Crystals of two elements: density, formation energy and mean nearest-neighbour distance

The density, formation energy and mean nearest-neighbour distance given here for 20 crystals of two elements are computed values. They come from PET-OMAD-S calculations carried out with UPET 0.3.1.

| crystal | structure | density (g/cm³) | formation energy (eV/atom) | mean nearest-neighbour distance (Å) |
|---|---|---|---|---|
| InN | P6_3/mmc | 8.224 | 0.3959 | 2.3449 |
| Si2C | C222_1 | 3.107 | 0.3346 | 1.9319 |
| CuMo | P4/mmm | 9.910 | 0.2173 | 2.5529 |
| ScNb | R-3m | 5.834 | 0.2118 | 3.0215 |
| TaCu | CsCl type | 13.890 | 0.1942 | 2.6677 |
| Al2Sn | P6_222 | 4.777 | 0.1509 | 2.9553 |
| GeSn | NiAs type | 6.736 | 0.1468 | 2.8714 |
| NbRe5 | Cmmm | 18.798 | 0.1394 | 2.6677 |
| Si2Sn | Cm | 3.975 | 0.1169 | 2.4280 |
| In2Cu | C2/m | 8.097 | 0.1057 | 2.6935 |
| As2Se | I4_1/amd | 6.064 | 0.0294 | 2.6204 |
| PdIr | R-3m | 17.376 | 0.0273 | 2.6831 |
| Mg7Al | P-6m2 | 1.906 | 0.0172 | 3.0977 |
| PdPt | C2/m | 17.008 | -0.0378 | 2.7301 |
| Ti3Pb | P6_3/mmc | 8.124 | -0.1287 | 2.8760 |
| Sb2Se3 | P6_1 | 5.299 | -0.1482 | 2.6125 |
| Cu2S | P4_32_12 | 6.245 | -0.1639 | 2.2576 |
| IrSn | NiAs type | 13.478 | -0.2203 | 2.6882 |
| SrSi2 | CdI2 type | 3.523 | -0.4211 | 2.6420 |
| Si3N4 | P31c | 3.157 | -1.2561 | 1.7331 |

Density and formation energy show no clear relation in this table.